**Calculated mean nearest-neighbour distance and formation energy of crystals that contain arsenic**

We report here the mean nearest-neighbour distance and formation energy of 17 crystals that contain arsenic, as calculated at the SevenNet-l3i5 level in SevenNet.

| crystal | mean nearest-neighbour distance (Å) | formation energy (eV/atom) |
|---|---|---|
| CoAs (NiAs type) | 2.4099 | −0.2989 |
| GaAs3N4 (P3m1) | 1.9584 | 0.3152 |
| In3SbAs2 (P3m1) | 2.7104 | −0.1781 |
| KAs4BrO6 (P6/mmm) | 2.0992 | −1.3337 |
| Al8AsP7 (P3m1) | 2.3843 | −0.6197 |
| Al4SbAs2P (P3m1) | 2.4750 | −0.4170 |
| Li2As3 (C2/m) | 2.4755 | −0.3285 |
| ZnSiAsP (R3m) | 2.3415 | −0.0186 |
| GaInAsN (Pm) | 2.1811 | −0.0112 |
| MgSnAs2 (R3m) | 2.6142 | −0.2765 |
| CoAgAs2 (P-3m1) | 2.4693 | −0.1149 |
| Sc5Al2As7 (C2/m) | 2.6716 | −1.0011 |
| GeAsO3 (Fm-3m) | 2.0530 | −0.6476 |
| SiAs2O5 (Cmc2_1) | 1.7368 | −1.6961 |
| Y3Sb2As (Immm) | 3.0027 | −1.2631 |
| Al10GaInAs12 (Amm2) | 2.4894 | −0.4662 |
| GaIn4SbAs4 (I4mm) | 2.7460 | −0.0281 |

GaAs3N4 shows the highest formation energy (0.3152 eV/atom) and SiAs2O5 the lowest (−1.6961 eV/atom). We find no evident correlation between the formation energy and the mean nearest-neighbour distance across these crystals. Separating the table into the 3 crystals that contain oxygen and the others gives mean formation energies of −1.2258 eV/atom and −0.3362 eV/atom respectively.